**Mean nearest-neighbour distance and density for a set of crystals that contain niobium**

For 12 crystals that contain niobium, the mean nearest-neighbour distance and density given below were obtained from CHGNet 0.3.0 calculations carried out in the chgnet package. The mean atomic mass is not a result of the calculations but follows directly from the chemical formula.

```
crystal             mean nearest-neighbour distance (Å)  density (g/cm³)  mean atomic mass (u)
HfTiNb2C2N2 (P3m1)                                2.213              8.7                  58.0
HfNb3O8 (Pmm2)                                    2.043              7.2                  48.8
Nb3Ir (Pm-3n)                                     2.667             11.2                 117.7
TiNbO4 (I-4m2)                                    2.000              4.5                  34.1
NbP (I4_1md)                                      2.552              6.4                  61.9
NbRu3 (Cu3Au type)                                2.769             11.0                  99.0
ZrTi3NbN5 (I4mm)                                  2.123              6.3                  39.8
Nb2O5 (Pmmn)                                      1.886              4.3                  38.0
NbO2 (C2/m)                                       1.965              4.9                  41.6
NbPbNO2 (P4/mmm)                                  2.218              8.3                  69.2
NbCrN (P4/nmm)                                    2.089              7.7                  53.0
Zr2HfNbO8 (Pmm2)                                  2.074              7.0                  48.5
```

A higher mean atomic mass is, for most entries, accompanied by a higher density. NbP and HfNb3O8 run counter to this tendency. With 61.9 u, NbP has a higher mean atomic mass than HfNb3O8 with 48.8 u, but a lower density: 6.4 g/cm³ compared with 7.2 g/cm³. NbP has heavier atoms than HfNb3O8 but is nonetheless less dense. The reason is the volume per atom, which is 16.2 Å³ for NbP and 11.2 Å³ for HfNb3O8. The larger volume more than compensates for the heavier atoms. Nb3Ir and Nb2O5 mark the two ends of the density range, at 11.2 g/cm³ and 4.3 g/cm³ respectively. The mean density is 6.0 g/cm³ for the 6 crystals that contain oxygen and 8.6 g/cm³ for all other crystals in the table.

Not all of these crystals are necessarily makeable, and calculations of this kind do not decide the matter. Some exist only on paper.